We calculated effective hole mass, minimum direct gap and maximum zone-centre phonon frequency without LO shift for 9 crystals of space group Cmmm that contain bromine with PBEsol, using VASP. The table gives the results. Unlike the other columns, the mean atomic mass comes from the formula alone.

| crystal | mean atomic mass (u) | hole mass (mₑ) | minimum direct gap (eV) | max. phonon at Γ, no LO shift (cm⁻¹) |
|---|---|---|---|---|
| CaBrCl | 52 | 1.970 | 4.711 | 230.67 |
| PbBrCl | 108 | 0.992 | 2.722 | 218.42 |
| SrBrCl | 68 | 2.532 | 4.761 | 217.66 |
| SnBrCl | 78 | 0.620 | 1.773 | 210.21 |
| YTlBr4 | 102 | 0.582 | 2.752 | 192.77 |
| TlBiBr4 | 122 | 0.504 | 1.187 | 156.75 |
| Cs5Br2Cl3 | 93 | 1.216 | 4.689 | 135.19 |
| Cs2Pb2I3Br3 | 130 | 0.149 | 1.297 | 131.22 |
| Cs3I2Br | 122 | 0.874 | 3.849 | 73.33 |

The minimum direct gap ranges from 1.187 eV for TlBiBr4 to 4.761 eV for SrBrCl. In most cases, the minimum direct gap increases as the effective hole mass does. An exception: the effective hole mass of PbBrCl is larger than that of YTlBr4 (0.992 mₑ against 0.582 mₑ), whereas its minimum direct gap is smaller (2.722 eV against 2.752 eV).